### Lattice parameter b, lattice parameter c, density and density of states near the Fermi level of crystals of space group Pm that contain silicon

For 9 crystals of space group Pm that contain silicon, the lattice parameter b, lattice parameter c, density and density of states near the Fermi level were calculated with PBE using CP2K 2026.2, and the results are given below.

| crystal | b (Å) | c (Å) | density (g/cm³) | DOS within 0.2 eV of the Fermi level (states/eV per atom) |
|---|---|---|---|---|
| Pt2Ir2Si3Ge | 3.603 | 6.155 | 12.64 | 0.15 |
| PdPt3Si2Ge2 | 3.675 | 6.131 | 11.45 | 0.26 |
| NiPt3Si4 | 3.574 | 5.940 | 10.76 | 0.28 |
| NiIr3Si2Ge2 | 3.484 | 6.203 | 11.71 | 0.30 |
| NiPt3Si2Ge2 | 3.620 | 6.059 | 11.35 | 0.30 |
| NiPdPt2Si4 | 3.552 | 5.955 | 9.50 | 0.30 |
| Co2Pd2Si3Ge | 3.371 | 6.033 | 7.33 | 0.34 |
| Zr2TiNbSi4 | 3.744 | 6.792 | 5.47 | 0.44 |
| ZrTi2TaSi4 | 3.710 | 6.630 | 6.36 | 0.46 |

Of all entries, ZrTi2TaSi4 has the highest density of states near the Fermi level (0.46 states/eV per atom) and Pt2Ir2Si3Ge the lowest (0.15 states/eV per atom). The density and the density of states near the Fermi level tend to move in opposite directions: a higher density usually goes with a lower density of states near the Fermi level.

NiIr3Si2Ge2 and NiPt3Si4 go against this tendency. The density of NiIr3Si2Ge2 is higher (11.71 g/cm³ against 10.76 g/cm³), yet its density of states near the Fermi level is higher: 0.30 states/eV per atom against 0.28 states/eV per atom. The mean density of states near the Fermi level is 0.26 states/eV per atom for the 5 crystals that contain platinum and 0.39 states/eV per atom for the others.